# The maximum atomic spin moment and density of crystals that contain manganese from calculation

Each of the 8 crystals that contain manganese in the table has been treated with BLYP in SIESTA 5.4.2, and the maximum atomic spin moment and density given there are the results of these calculations. Whether every crystal listed here can actually be made is not something such calculations reveal, and some are known only on paper.

| crystal | structure | max. spin moment of an atom (μB) | density (g/cm³) |
|---|---|---|---|
| Mn3CrO6 | R3 | 3.99 | 5.0 |
| Mn2NiSnO6 | R3 | 4.18 | 5.6 |
| Mn2CoSnO6 | R3 | 4.07 | 5.7 |
| MnFeCo2Ni2Pt2 | Pmmm | 3.45 | 11.5 |
| Mn2FeSnO6 | R3 | 4.41 | 5.5 |
| MnCoNiPt | Pmmm | 3.36 | 11.4 |
| Mn2CdSnO6 | R3 | 4.01 | 5.9 |
| Cs2MnSnTe4 | Fddd | 4.56 | 4.2 |

Within this set, MnFeCo2Ni2Pt2 shows the highest density and Cs2MnSnTe4 the lowest. Broadly speaking, density and maximum atomic spin moment move in opposite directions: the crystals whose density is higher mostly show a smaller maximum atomic spin moment. Counter to this trend, the density of Mn2NiSnO6 (5.6 g/cm³) is higher than that of Mn3CrO6 (5.0 g/cm³), and yet the maximum atomic spin moment of Mn2NiSnO6 (4.18 μB) is larger than that of Mn3CrO6 (3.99 μB). A mean density of 9.5 g/cm³ holds for the 3 crystals that contain cobalt, and one of 5.2 g/cm³ for all other entries.